# Crystals of space group P-4m2: density, volume per atom and band gap

For this exercise I calculated the density, volume per atom and band gap of 10 crystals of space group P-4m2 with PBEsol+D3(BJ), running VASP, and collected the results in the table below. The formula alone fixes the mean atomic mass, so this column does not depend on the calculations.

| crystal | density (g/cm³) | volume per atom (Å³) | band gap (eV) | mean atomic mass (u) |
|---|---|---|---|---|
| ZnBeS2 | 3.56 | 16.2 | 2.87 | 35 |
| Al2AsP | 3.14 | 21.1 | 1.06 | 40 |
| AlInAs2 | 4.91 | 24.7 | 0.81 | 73 |
| GaAlSb2 | 5.03 | 28.1 | 0.47 | 85 |
| AlBP2 | 2.70 | 15.3 | 0.42 | 25 |
| GaBP2 | 3.92 | 15.1 | 0.16 | 36 |
| InCuSe2 | 5.97 | 23.4 | 0.00 | 84 |
| In3AgP2Te2 | 5.69 | 28.1 | 0.00 | 96 |
| In3AuP2Te2 | 6.37 | 28.0 | 0.00 | 107 |
| InBP2 | 4.56 | 17.1 | 0.00 | 47 |

Crystals with a larger volume per atom mostly have a higher mean atomic mass as well. Among the exceptions I count GaAlSb2 and In3AuP2Te2. Here the crystal with the larger volume per atom, GaAlSb2 (28.1 Å³ against 28.0 Å³), has the lower mean atomic mass (85 u against 107 u). If I take only the 3 crystals that contain boron, the mean volume per atom is 15.8 Å³. Without them it is 24.2 Å³. Take the series AlBP2 15.3 Å³, GaBP2 15.1 Å³, InBP2 17.1 Å³. One element goes down its group step by step, yet the volume per atom does not change in one direction.